Calculated minimum direct gap and formation energy of crystals of space group R3

Listed below are the minimum direct gap and formation energy of 11 crystals of space group R3. All values were calculated with vdW-DF-C09 in SIESTA.

```
crystal    minimum direct gap (eV)  formation energy (eV/atom)
Li2TaNbO6                    3.442                      -2.889
ScAlBi2O6                    1.707                      -2.312
V2CuHO6                      0.520                      -1.904
V2AgHO6                      1.121                      -1.840
KV2HO6                       2.211                      -2.203
NaV2HO6                      2.210                      -2.172
Na2TaNbO6                    2.547                      -2.904
Ru4Si3Ge                     0.276                      -0.522
ScAlIn2O6                    2.755                      -2.610
Li2TaSbO6                    2.981                      -2.326
Na2NbBiO6                    1.208                      -2.027
```

Among these crystals, Li2TaNbO6 has the largest minimum direct gap, at 3.442 eV, and Ru4Si3Ge the smallest minimum direct gap, at 0.276 eV. The crystals with a larger minimum direct gap mostly have a lower formation energy. Compared with Na2TaNbO6, Li2TaSbO6 has the larger minimum direct gap (2.981 eV against 2.547 eV), yet its formation energy is higher, at -2.326 eV/atom against -2.904 eV/atom. The mean minimum direct gap is 2.990 eV for the 3 crystals that contain tantalum and 1.501 eV for the others.